This table lists the refractive index, birefringence, formation energy and volume per atom of 9 crystals that contain strontium, as calculated with r2SCAN+D3(BJ)-ATM in the unnamed code.

| crystal | long-wavelength refractive index | birefringence, extraordinary less ordinary index | formation energy (eV/atom) | volume per atom (Å³) |
|---|---|---|---|---|
| SrCaTi2O6 (R3) | 2.09 | -0.22 | -3.4030 | 12.5 |
| SrTiO3 (R-3) | 2.07 | -0.20 | -3.3674 | 13.1 |
| SrTiO3 (P4mm) | 2.36 | -0.03 | -3.5027 | 11.9 |
| Sr2HfSiO6 (Fm-3m) | 1.98 | 0.00 | -3.4366 | 11.5 |
| Sr2HfGeO6 (Fm-3m) | 2.00 | 0.00 | -3.1299 | 12.2 |
| SrTiO3 (I4/mcm) | 2.37 | 0.00 | -3.5027 | 11.8 |
| Sr2ZrTiO6 (I4/m) | 2.20 | 0.01 | -3.5565 | 12.8 |
| BaSrZr2O6 (I-42m) | 2.09 | 0.02 | -3.6266 | 14.3 |
| SrCa2As2 (P-3m1) | 2.54 | 0.08 | -1.4190 | 30.1 |

Of all entries, SrCa2As2 has the highest formation energy, at -1.4190 eV/atom, and BaSrZr2O6 the lowest, at -3.6266 eV/atom. There is no clear link between volume per atom and formation energy among these crystals.